**Table of Poisson's ratio and shear modulus for crystals of space group R-3m**

For 15 crystals of space group R-3m, Poisson's ratio and shear modulus were calculated with PBEsol using VASP and are tabulated below.

| crystal | Poisson's ratio | shear modulus (GPa) |
|---|---|---|
| NaCu3O2 | 0.46 | 6.62 |
| HgCN2 | 0.44 | 11.69 |
| BaPbO2 | 0.34 | 15.49 |
| CaZn3O4 | 0.34 | 58.17 |
| CdSnS2 | 0.33 | 27.84 |
| Ca2N | 0.31 | 15.74 |
| CsNaI2O8 | 0.31 | 6.22 |
| Cs2CdS2O6 | 0.27 | 19.03 |
| NaBiSe2 | 0.25 | 22.19 |
| Cs2ZnS2O6 | 0.24 | 19.84 |
| Sc2Al2InN5 | 0.23 | 148.60 |
| HfSi5N8 | 0.21 | 191.82 |
| TiNb2B6 | 0.17 | 243.21 |
| Y2HfB6 | 0.14 | 191.75 |
| Sc2ZrB6 | 0.12 | 220.18 |

On the whole, the Poisson's ratio is lower where the shear modulus is higher. Compared with Cs2CdS2O6, CaZn3O4 has the higher shear modulus (58.17 GPa against 19.03 GPa), yet its Poisson's ratio of 0.34 is higher than the 0.27 of Cs2CdS2O6. BaPbO2 and CsNaI2O8 also depart from the tendency: the shear modulus of BaPbO2 is higher (15.49 GPa against 6.22 GPa), but its Poisson's ratio is higher (0.34 against 0.31). The highest shear modulus belongs to TiNb2B6, at 243.21 GPa. The lowest shear modulus belongs to CsNaI2O8, at 6.22 GPa.